Computed volume per atom and density for crystals of four elements

This brief covers 15 crystals of four elements. Their volume per atom and density, as listed in the table, were calculated with PBE in VASP.

```
crystal     structure  volume per atom (Å³)  density (g/cm³)
Al4AsP2N          R3m                  18.8            2.864
LiTi2GaO6      P4/mmm                  11.4            3.917
KZn4SbO3        P-6m2                  18.6            4.669
ZnCo4NiS8       F-43m                  15.2            4.794
Sc2MnFeO6       Fm-3m                  10.3            4.801
TaAl8CuRh2       Cmmm                  18.1            5.104
Ba2Zr2N3F3       P4mm                  17.6            5.259
Zn3Pb3TeS5       P3m1                  28.9            5.292
Be2CdHgTe4       P3m1                  29.2            5.975
SrLaSn2O6         R32                  14.7            6.344
GeBiSbTe4          P2                  34.1            6.354
YGa2InN4         Pmm2                  11.9            6.954
ZrRuPb2O6      P4/mmm                  13.7            8.504
HfNb2Pb3O9     P4/mmm                  13.9            9.031
Ti3Ta3Si2B      P-62m                  15.2            9.118
```

Comparing density with volume per atom across the table reveals no clear trend. Density follows directly from two quantities: the mean atomic mass and the volume per atom. The first divided by the second, in u and Å³, and then multiplied by 1.6605, yields the density in g/cm³.

Densities from PBE are usually slightly too low, because the calculated volumes are somewhat larger than those measured. These results do not indicate whether each crystal can actually be prepared. Some of the crystals exist only in calculations.